# Calculated volume per atom and density for crystals of space group Pmm2 that contain chlorine

I ran PBEsol calculations in VASP 6.6.1 for 12 crystals of space group Pmm2 that contain chlorine and collected their volume per atom and density in the table below. Unlike the calculated columns, the mean atomic mass needs nothing beyond the formula.

\begin{tabular}{lrrr}
\hline
crystal & volume per atom (Å³) & mean atomic mass (u) & density (g/cm³) \\
\hline
RbNaLi2Cl6 & 23.17 & 33.5 & 2.40 \\
MgCrPCl & 22.09 & 35.7 & 2.68 \\
Ca6As2IBr3Cl2 & 28.76 & 59.1 & 3.41 \\
TiHClO & 12.02 & 25.1 & 3.46 \\
Cs2Sn2Br3Cl3 & 35.92 & 84.9 & 3.93 \\
CsSnIBrCl & 40.14 & 98.8 & 4.09 \\
V2Sb2P3Cl3 & 21.53 & 54.5 & 4.20 \\
Ga2Sb2P3Cl3 & 22.60 & 58.2 & 4.28 \\
Cs2Pb2Br3Cl3 & 38.06 & 102.6 & 4.48 \\
Cs2Pb2IBr2Cl3 & 39.30 & 107.3 & 4.54 \\
Fe2Sb2P3Cl3 & 19.67 & 55.4 & 4.68 \\
CuAuICl & 25.44 & 105.7 & 6.90 \\
\hline
\end{tabular}

The data show a positive link between volume per atom and mean atomic mass, although some crystals may not follow it. One exception is RbNaLi2Cl6: its volume per atom is larger than that of Fe2Sb2P3Cl3 (23.17 Å³ against 19.67 Å³), yet its mean atomic mass is lower (33.5 u against 55.4 u). A further counterexample is Cs2Sn2Br3Cl3 compared with CuAuICl. The volume per atom of Cs2Sn2Br3Cl3 is larger (35.92 Å³ vs. 25.44 Å³), while its mean atomic mass of 84.9 u is lower than the 105.7 u I computed for CuAuICl. Mean volume per atom: 38.36 Å³ for the 4 crystals that contain caesium, 21.91 Å³ for the others. Some of these crystals exist only on paper, and calculations like these do not show which of them can be made.